# Computed outward shift of the neighbours, maximum gap near the Fermi level and maximum shift of a host atom for gallium vacancies in crystals that contain phosphorus

PBEsol calculations performed in the unnamed plane-wave code provide the outward shift of the neighbours, maximum gap near the Fermi level and maximum shift of a host atom of the 9 gallium vacancies in crystals that contain phosphorus collected here.

```
crystal      crystal structure                                               defect  mean outward shift of neighbours (Å)  max. gap near the Fermi level (eV)  max. shift of a host atom (Å)
AlGa3InP5                  R3m           Ga vacancy (site 1 of 3), cell of 39 atoms                                 -0.13                                1.03                           0.18
AlGa3In2P6                P3m1           Ga vacancy (site 3 of 3), cell of 35 atoms                                 -0.14                                0.73                           0.21
Al4Ga4As5P3                 Pm           Ga vacancy (site 4 of 4), cell of 31 atoms                                 -0.17                                0.86                           0.29
Ga5As4P                   Imm2  Ga vacancy (next to 2 As and 2 P), cell of 29 atoms                                 -0.27                                0.55                           0.39
Ga3In2P3S3                Pmm2           Ga vacancy (next to 4 P), cell of 32 atoms                                 -0.32                                0.86                           0.46
GaIn2P3                   P3m1                         Ga vacancy, cell of 23 atoms                                 -0.16                                0.67                           0.50
GaP                       R-3m                         Ga vacancy, cell of 27 atoms                                 -0.03                                0.21                           0.51
GaAlP2                     R3m                         Ga vacancy, cell of 27 atoms                                  0.00                                0.29                           0.54
AlGaInP3                    C2           Ga vacancy (site 1 of 2), cell of 35 atoms                                 -0.27                                0.69                           0.66
```

The largest maximum gap near the Fermi level in the table belongs to the Ga vacancy in AlGa3InP5 (1.03 eV), the smallest maximum gap near the Fermi level to the Ga vacancy in GaP (0.21 eV). A larger maximum shift of a host atom is, for most entries, accompanied by a smaller maximum gap near the Fermi level.

The trend does not hold for the Ga vacancy in AlGaInP3 and the Ga vacancy in Ga5As4P. Although the maximum shift of a host atom of the Ga vacancy in AlGaInP3, 0.66 Å, is larger than that of the Ga vacancy in Ga5As4P, 0.39 Å, the maximum gap near the Fermi level of the Ga vacancy in AlGaInP3 (0.69 eV) is larger than that of the Ga vacancy in Ga5As4P (0.55 eV). For the crystals that contain indium, 5 in number, the maximum gap near the Fermi level averages 0.80 eV. The others average 0.48 eV.